### Calculated band gap, electron affinity and ionisation energy for films that contain hafnium

Using GPAW with PBE0@PBE, we calculated the band gap, electron affinity and ionisation energy of 10 films that contain hafnium. The table summarises these values. The crystal structures were not relaxed with the same method. That step had already been done with PBE.

| crystal | crystal structure | film | band gap (eV) | electron affinity (eV) | ionisation energy (eV) |
|---|---|---|---|---|---|
| HfSiO4(110) | I4_1/amd | 7.0 Å | 6.7 | 2.8 | 9.51 |
| HfGeO4(001) | I4_1/a | 10.6 Å | 6.1 | 3.1 | 9.22 |
| HfSnO4(001) | P2_1/c | 8.1 Å | 4.6 | 3.6 | 8.26 |
| ZrHfO4(010) | P2_1/m | 3.6 Å | 6.2 | 1.6 | 7.79 |
| MgHf2O5(001) | Cmcm | 15.7 Å | 5.9 | 1.2 | 7.11 |
| HfSnS4(110) | I4_1/a | 4.4 Å | 2.9 | 4.0 | 6.97 |
| Sr2HfO4(010) | Pbam | 10.3 Å | 5.1 | 0.9 | 6.00 |
| HfGeTe4(110) | Cmc2_1 | 11.5 Å | 1.6 | 3.9 | 5.44 |
| HfAlN2F(11-20) | P-6m2 | 10.0 Å | 2.3 | 3.1 | 5.40 |
| Li2HfN2(10-11) | P-3m1 | 7.5 Å | 2.8 | 1.7 | 4.47 |

There is a general tendency for the band gap to be larger in crystals whose ionisation energy is higher. Compare HfSnO4(001) with MgHf2O5(001). Although the ionisation energy of HfSnO4(001) (8.26 eV) is higher than that of MgHf2O5(001) (7.11 eV), the band gap of HfSnO4(001) (4.6 eV) is smaller than that of MgHf2O5(001) (5.9 eV). For the 6 crystals that contain oxygen, the mean band gap comes to 5.8 eV. The remaining crystals average 2.4 eV. The largest band gap in the table belongs to HfSiO4(110) (6.7 eV). The smallest band gap belongs to HfGeTe4(110) (1.6 eV).